### Table of work function, net spin moment per atom and density of states near the Fermi level for films with (111) faces

This table covers 6 films with (111) faces. Its columns give the work function, net spin moment per atom and density of states near the Fermi level. The numbers come from PBEsol calculations run in VASP.

```
crystal         crystal structure                     film  work function (eV)  net moment per atom (μB)  DOS within 0.2 eV of the Fermi level (states/eV per atom)
PrPt3(111)             Cu3Au type                    4.7 Å                3.83                       0.4                                                       2.94
Co(111)                       fcc                   12.0 Å                5.16                       1.6                                                       0.94
FePd3(111)             Cu3Au type                    4.4 Å                5.14                       1.0                                                       1.03
Fe7Ni2(111)                     –   7 Å, Ni at the surface                4.63                       2.2                                                       1.13
Mn6Fe9Pt5(111)                  –  11 Å, Mn at the surface                4.81                       2.3                                                       1.24
Fe3Pt(111)                      –   8 Å, Pt at the surface                5.02                       2.1                                                       1.21
```

The density of states near the Fermi level and the work function tend to move in opposite directions. Where the density of states near the Fermi level is higher, the work function is usually smaller. A few crystals may not follow this. Be careful with this trend. For Mn6Fe9Pt5(111), the density of states near the Fermi level is 1.24 states/eV per atom and the work function is 4.81 eV. For Fe7Ni2(111), the density of states near the Fermi level is 1.13 states/eV per atom and the work function is 4.63 eV. Here the higher density of states near the Fermi level comes with a work function that is larger. Which crystal has the largest work function? The answer is Co(111), with 5.16 eV. The smallest work function is found for PrPt3(111), with 3.83 eV. The table contains 3 crystals that contain platinum. For these, the mean work function comes to 4.55 eV. For all others it comes to 4.98 eV.